We calculate band gaps for 12 crystals of four elements with HSE06, running the unnamed code, and list the results below. We take structures that were relaxed beforehand with PBE, not with the method of these calculations. The mean atomic mass is not a calculated result. It follows directly from the formula.

```
crystal,mean atomic mass (u),band gap (eV)
BaSrHf2O6 (Cmmm),68,5.164
Sr2ZrHfO6 (I4/m),54,5.389
Ba2SrSn3O9 (P4/mmm),57,2.255
SrCaSn2O6 (I-42m),46,3.319
La2AlRuO6 (P4/mmm),50,0.000
Sr2NbSbO6 (P4/mmm),49,0.000
Ba2MgTeO6 (Fm-3m),52,3.526
RbLuTi2O6 (Amm2),45,4.014
RbKHo2S4 (C2/m),73,3.260
Sc3GaInN5 (Cm),39,2.603
CaAg2IN (P4/mmm),79,1.063
HfTaCN (Pmm2),96,0.000
```

SrCaSn2O6 matches RbKHo2S4 closely in band gap (3.319 eV against 3.260 eV) but not in mean atomic mass, where it has 46 u against 73 u. The band gap and the mean atomic mass vary here without any clear connection. These calculations do not show whether all of these crystals can be made, and some exist only on paper.